## Surface energy and minimum direct gap of films with (010) faces

Listed below are 8 films with (010) faces together with their surface energy and minimum direct gap, each obtained from a PBE calculation in VASP.

| crystal | crystal structure | film | surface energy (J/m²) | minimum direct gap (eV) |
|---|---|---|---|---|
| MgHf2O5(010) | Cmcm | 10.3 Å | 1.6 | 3.535 |
| NbBiO4(010) | P2/c | 11.5 Å | 0.4 | 2.582 |
| ScAlN2(010) | Cm | 10.1 Å | 1.6 | 2.496 |
| AlB2N3(010) | Cm | 6.6 Å | 1.4 | 2.164 |
| GeSnS2(010) | Cm | 4.0 Å | 0.1 | 1.629 |
| CsRbAu2Se2(010) | Amm2 | 14.3 Å | 0.1 | 1.607 |
| Ge4SnTe4S(010) | Cm | 4.2 Å | 0.2 | 0.964 |
| B2AsN(010) | C2/m | 6.6 Å | 0.3 | 0.291 |

The surface energy and the minimum direct gap broadly rise together: entries whose surface energy is higher mostly have a minimum direct gap that is larger too. An exception is B2AsN(010) compared with GeSnS2(010): although the surface energy of B2AsN(010) is higher (0.3 J/m² against 0.1 J/m²), its minimum direct gap is smaller (0.291 eV against 1.629 eV). Among the crystals that contain nitrogen, 3 in all, the mean surface energy comes to 1.1 J/m², whereas the other entries give a mean of 0.5 J/m².